Computed effective electron mass, formation energy and volume per atom of crystals that contain zinc

Below are 7 crystals that contain zinc. Their effective electron mass, formation energy and volume per atom come from calculations with vdW-DF2, run in SIESTA.

| crystal | electron mass (mₑ) | formation energy (eV/atom) | volume per atom (Å³) |
|---|---|---|---|
| Li2ZnCdF6 (R3) | 0.53 | -3.02 | 11.723 |
| Ca3ZnO4 (P-43m) | 0.36 | -2.88 | 17.173 |
| Ta2Zn2O7 (C2/m) | 1.24 | -2.73 | 14.352 |
| Ca2ZnCdO4 (P-42m) | 0.30 | -2.42 | 16.883 |
| Mg2Zn3O5 (R3m) | 0.23 | -2.41 | 12.883 |
| ZnSnO2 (P4mm) | 0.40 | -1.47 | 18.290 |
| Zn3CdSe2S2 (P3m1) | 0.08 | -0.90 | 24.685 |

- For most crystals here, the volume per atom and the formation energy change in the same direction. A larger volume per atom usually comes with a higher formation energy.
- Ca3ZnO4 and Mg2Zn3O5 go against this tendency. Ca3ZnO4 has the larger volume per atom of the two (17.173 Å³ and 12.883 Å³), but its formation energy of -2.88 eV/atom is lower than that of Mg2Zn3O5, which is -2.41 eV/atom.
- Zn3CdSe2S2 has the highest formation energy in the table, -0.90 eV/atom. At the other end, Li2ZnCdF6 has the lowest formation energy, -3.02 eV/atom.